# Table of maximum gap near the Fermi level and defect formation energy for point defects in crystals that contain tin

This step of the workflow collects the maximum gap near the Fermi level and defect formation energy of 10 point defects in crystals that contain tin, each calculated with LDA using Quantum ESPRESSO.

```
crystal,crystal structure,defect,max. gap near the Fermi level (eV),defect formation energy (eV)
SnF2,P2_12_12_1,"Cu interstitial, cell of 25 atoms",1.120,2.526
ZrHfNi2Sn2,R3m,"Ni vacancy (next to 1 Hf, 4 Sn and 3 Zr), cell of 23 atoms",0.223,2.223
SnSiO4,Cmmm,"Si vacancy, cell of 23 atoms",2.487,14.337
SiGeSnN4,P2_1/m,"Si-on-Ge antisite, cell of 28 atoms",1.922,-2.445
HfSnO4,P2_1/m,"O vacancy (next to 3 Sn), cell of 23 atoms",1.383,3.867
Si4SnC5,Cm,"C vacancy (site 3 of 5), cell of 29 atoms",1.142,4.599
Zn2GeSnO6,R3,"Ge-on-Sn antisite, cell of 40 atoms",1.981,-0.262
CdSnO3,R-3,"Sn vacancy, cell of 39 atoms",0.906,11.472
Hf3SnO8,P3m1,"O vacancy (site 4 of 4), cell of 35 atoms",3.280,4.082
Si2Ge3SnN8,Pm,"N vacancy (site 5 of 8), cell of 27 atoms",1.299,5.696
```

Knowing the defect formation energy of a crystal in this set says little about its maximum gap near the Fermi level. Of the crystals in the table, the Si vacancy in SnSiO4 has the highest defect formation energy, at 14.337 eV, and the Si-on-Ge antisite in SiGeSnN4 has the lowest, at -2.445 eV. Taken together, the 3 crystals in the table that contain germanium have a mean defect formation energy of 0.996 eV. For the other crystals, the mean is 6.158 eV.